Calculations with SevenNet-l3i5+D3(BJ) in SevenNet give the mean nearest-neighbour distance and formation energy for the 17 crystals of space group P3m1 in the table below. Unlike the other columns, the mean atomic mass needs no calculation of this kind, since the formula alone fixes it.

| crystal | mean nearest-neighbour distance (Å) | mean atomic mass (u) | formation energy (eV/atom) |
|---|---|---|---|
| Cd3Sn3Se5S | 2.701 | 93 | -0.391 |
| Sn2Se3S | 2.684 | 84 | -0.407 |
| Zn3CdTe4 | 2.670 | 102 | -0.371 |
| ZrSnSe3S | 2.666 | 80 | -0.918 |
| HfSnSeS3 | 2.581 | 79 | -1.027 |
| Ga3InSe3S | 2.490 | 74 | -0.550 |
| Ga4TeSeS2 | 2.448 | 69 | -0.533 |
| SiPbP2 | 2.350 | 74 | 0.058 |
| LaScO3 | 2.190 | 46 | -3.429 |
| LuScO3 | 2.153 | 54 | -3.620 |
| ScIn3N4 | 2.139 | 56 | -0.452 |
| Ba2Sr3Ta2Nb2O15 | 2.085 | 55 | -3.008 |
| Zn3CdO4 | 2.006 | 47 | -1.307 |
| MgZnO2 | 1.982 | 30 | -2.081 |
| InAlN2 | 1.960 | 42 | -0.654 |
| SiC | 1.881 | 20 | -0.315 |
| Ti3SiO8 | 1.734 | 25 | -2.867 |

- As a rule of thumb, a higher mean atomic mass goes with a larger mean nearest-neighbour distance in this table, with some exceptions.
- Ba2Sr3Ta2Nb2O15 and LaScO3 go against this. Although Ba2Sr3Ta2Nb2O15 has the higher mean atomic mass of the two (55 u and 46 u), its mean nearest-neighbour distance of 2.085 Å is smaller than the 2.190 Å of LaScO3.
- The mean nearest-neighbour distance is largest for Cd3Sn3Se5S, at 2.701 Å, and smallest for Ti3SiO8, at 1.734 Å.